# Crystals that contain sulfur and their calculated minimum direct gaps

This table reports calculated minimum direct gaps for 7 crystals that contain sulfur. The calculations were made with LDA in SIESTA. Before these calculations, I relaxed the crystal structures with HSE06+D3. The column of mean atomic masses is derived from the formulas alone.

<table>
<tr><th>crystal</th><th>structure</th><th>mean atomic mass (u)</th><th>minimum direct gap (eV)</th></tr>
<tr><td>H6C8S</td><td>P2_1</td><td>8.95</td><td>2.667</td></tr>
<tr><td>H4CSN2</td><td>Pnma</td><td>9.51</td><td>3.255</td></tr>
<tr><td>H5C5SN3</td><td>P-1</td><td>9.94</td><td>1.798</td></tr>
<tr><td>H2C7S6</td><td>P-1</td><td>18.56</td><td>1.033</td></tr>
<tr><td>SiS2</td><td>P2_1/c</td><td>30.74</td><td>3.194</td></tr>
<tr><td>NbS3</td><td>P-1</td><td>47.27</td><td>0.619</td></tr>
<tr><td>ZrHf4S10</td><td>C2/m</td><td>75.05</td><td>0.953</td></tr>
</table>

Crystals with a larger minimum direct gap mostly have a lower mean atomic mass. SiS2 does not fit this tendency: its minimum direct gap is larger than that of H5C5SN3 (3.194 eV against 1.798 eV), yet its mean atomic mass is higher (30.74 u against 9.94 u).